The degree of spin polarisation near the Fermi level, density of states near the Fermi level and maximum atomic spin moment of crystals that contain iron

For 12 crystals that contain iron, the degree of spin polarisation near the Fermi level, density of states near the Fermi level and maximum atomic spin moment were calculated with PW91 using FLEUR, and the results are gathered in the following table. Structural relaxation had been performed earlier with PBEsol, and the resulting crystal structures were used as they were.

| crystal | structure | degree of spin polarisation (%) | DOS within 0.2 eV of the Fermi level (states/eV per atom) | max. spin moment of an atom (μB) |
|---|---|---|---|---|
| BaFeO3 | cubic perovskite | 23 | 0.230 | 2.803 |
| Fe2CoNi2Pt3 | Pmmm | 41 | 0.618 | 3.009 |
| Fe2PdPt | Pmmm | 45 | 0.633 | 2.910 |
| Fe3Co | P4/mmm | 9 | 0.653 | 2.562 |
| GaFe3 | P6_3/mmc | 9 | 0.719 | 2.151 |
| Fe3Mo3Sn2 | R-3m | 21 | 0.778 | 2.253 |
| Fe2Ni2PdPt3 | Pmmm | 55 | 0.855 | 3.139 |
| Fe2CoRh | Cmmm | 62 | 0.931 | 2.930 |
| Fe2NiRu | R-3m | 21 | 1.167 | 2.181 |
| Fe2CoNi | P4/mmm | 76 | 1.179 | 2.704 |
| Fe2CoNi | R-3m | 41 | 1.264 | 2.381 |
| FeCoNi5Pd | P4/mmm | 78 | 1.314 | 2.963 |

There is a general tendency for the maximum atomic spin moment to increase along with the degree of spin polarisation near the Fermi level: a higher degree of spin polarisation near the Fermi level usually goes together with a larger maximum atomic spin moment. The comparison between Fe2CoNi (P4/mmm) and Fe2CoNi2Pt3 does not fit this picture. The degree of spin polarisation near the Fermi level of Fe2CoNi (P4/mmm) is 76 %, higher than the 41 % of Fe2CoNi2Pt3, but the maximum atomic spin moment of Fe2CoNi (P4/mmm) is smaller, at 2.704 μB compared with 3.009 μB. Within this set, Fe2Ni2PdPt3 has the largest maximum atomic spin moment, at 3.139 μB, whereas GaFe3 has the smallest maximum atomic spin moment, at 2.151 μB. The 3 crystals that contain platinum have a mean maximum atomic spin moment of 3.019 μB, while the remaining ones have a mean of 2.548 μB.